### Computed minimum direct gap, effective electron mass and effective hole mass of crystals of three elements

The following 11 crystals of three elements were calculated with rMS-RPBEl in VASP. The table gives their minimum direct gap, effective electron mass and effective hole mass.

```
crystal,structure,minimum direct gap (eV),electron mass (mₑ),hole mass (mₑ)
MgCdS2,P3m1,2.364,0.22,0.580
In2BP3,Imm2,0.879,0.35,0.193
MgHgS2,P3m1,0.991,0.14,0.349
GaBN2,P3m1,3.395,0.34,0.673
Ga2BP3,Imm2,1.473,0.34,0.255
Be5CdTe6,P31m,2.527,0.68,0.347
Sr2SiO4,I4/mmm,4.995,0.39,1.216
Ca2SiO4,I4/mmm,5.608,0.65,1.182
HfGeO4,Cmmm,1.855,0.33,1.722
InBN2,P3m1,0.804,0.16,0.343
MgZnS2,P3m1,2.808,0.22,0.558
```

The minimum direct gap ranges from 0.804 eV for InBN2 to 5.608 eV for Ca2SiO4. There is a positive tendency: where the minimum direct gap is larger, the effective hole mass is usually larger. One exception is GaBN2 compared with HfGeO4. Its minimum direct gap of 3.395 eV exceeds the 1.855 eV of HfGeO4, while its effective hole mass of 0.673 mₑ is smaller than the 1.722 mₑ of HfGeO4. Splitting the table, the 3 crystals that contain oxygen give a mean minimum direct gap of 4.153 eV and the others a mean of 1.905 eV.